Calculated formation energy, Drude plasma energy and product of resistivity and mean free path for crystals that contain cadmium

This table gives calculated values of the formation energy, Drude plasma energy and product of resistivity and mean free path for 12 crystals that contain cadmium. All calculations were carried out with PBE in VASP.

| crystal | structure | formation energy (eV/atom) | Drude plasma energy (eV) | resistivity × mean free path (×10⁻¹⁶ Ω m²) |
|---|---|---|---|---|
| CdAg2Ge | Heusler | 0.1265 | 6.433 | 11.353 |
| TiCd | P4/nmm | -0.0612 | 4.163 | 15.067 |
| Cd2AgRh | Heusler | -0.0662 | 6.330 | 9.837 |
| CdNi3N | Pm-3m | -0.0707 | 3.257 | 14.366 |
| HfCd | P4/nmm | -0.0828 | 4.535 | 15.515 |
| Ti4ZnCd | Cmmm | -0.0989 | 3.533 | 13.962 |
| Zr2Cd | I4/mmm | -0.1227 | 4.042 | 13.516 |
| Cd2AgAu | Heusler | -0.1276 | 8.486 | 9.819 |
| CdAu | NiAs type | -0.1627 | 6.777 | 13.263 |
| ScCdAg2 | Heusler | -0.2465 | 4.978 | 10.932 |
| YCd2Ge2 | P-3m1 | -0.3089 | 4.862 | 16.927 |
| SrCaCd2 | Heusler | -0.3407 | 5.041 | 13.230 |

- Crystals with a larger product of resistivity and mean free path tend to have a lower Drude plasma energy, although the trend is not perfect.
- The trend does not hold everywhere. Compare YCd2Ge2 and Ti4ZnCd, with a product of resistivity and mean free path of 16.927 ×10⁻¹⁶ Ω m² and 13.962 ×10⁻¹⁶ Ω m² respectively. Although YCd2Ge2 has the larger product of resistivity and mean free path, its Drude plasma energy of 4.862 eV is higher than the 3.533 eV found for Ti4ZnCd.
- A further exception is CdAu compared with ScCdAg2: CdAu has the larger product of resistivity and mean free path (13.263 ×10⁻¹⁶ Ω m² against 10.932 ×10⁻¹⁶ Ω m²), yet its Drude plasma energy is higher (6.777 eV against 4.978 eV).
- The largest product of resistivity and mean free path here is that of YCd2Ge2, 16.927 ×10⁻¹⁶ Ω m², and the smallest is found for Cd2AgAu, 9.819 ×10⁻¹⁶ Ω m².